For this exercise we take 10 films with (110) faces and tabulate their density of states near the Fermi level and work function. Every value was calculated with LDA, using SIESTA 5.4.2. The crystal structures had been relaxed beforehand with PBEsol.

\begin{tabular}{lrrrr}
\hline
crystal & crystal structure & film & DOS within 0.2 eV of the Fermi level (states/eV per atom) & work function (eV) \\
\hline
ZrHfN2(110) & P4/mmm & 6.8 Å & 0.3 & 2.445 \\
ZnNi(110) & P4/mmm & 9.4 Å & 0.4 & 4.271 \\
TiAlCo2(110) & P4/mmm & 8.3 Å & 0.5 & 4.423 \\
TaVC2(110) & P4/mmm & 8.6 Å & 0.5 & 4.017 \\
LiMgSn(110) & half-Heusler & 9.0 Å & 0.6 & 3.718 \\
AgW4(110) & I4/mmm & 9.1 Å & 0.8 & 4.911 \\
KMnFeAs2(110) & Cmme & 4.9 Å & 0.8 & 3.813 \\
Fe(110) & bcc & 13.8 Å & 1.1 & 4.911 \\
TiFe2Sn(110) & Heusler & 6.3 Å & 1.1 & 4.423 \\
Fe2CoNi(110) & Pmmm & 8.1 Å & 1.2 & 4.977 \\
\hline
\end{tabular}

At one end of the range of work functions stands Fe2CoNi(110), with 4.977 eV. At the other end is ZrHfN2(110), with 2.445 eV. The density of states near the Fermi level and the work function broadly rise together: the crystals with a higher density of states near the Fermi level are, for the most part, those with a larger work function. This does not hold for every pair. Although the density of states near the Fermi level of LiMgSn(110) (0.6 states/eV per atom) is higher than that of ZnNi(110) (0.4 states/eV per atom), the work function of LiMgSn(110) is smaller: 3.718 eV against 4.271 eV.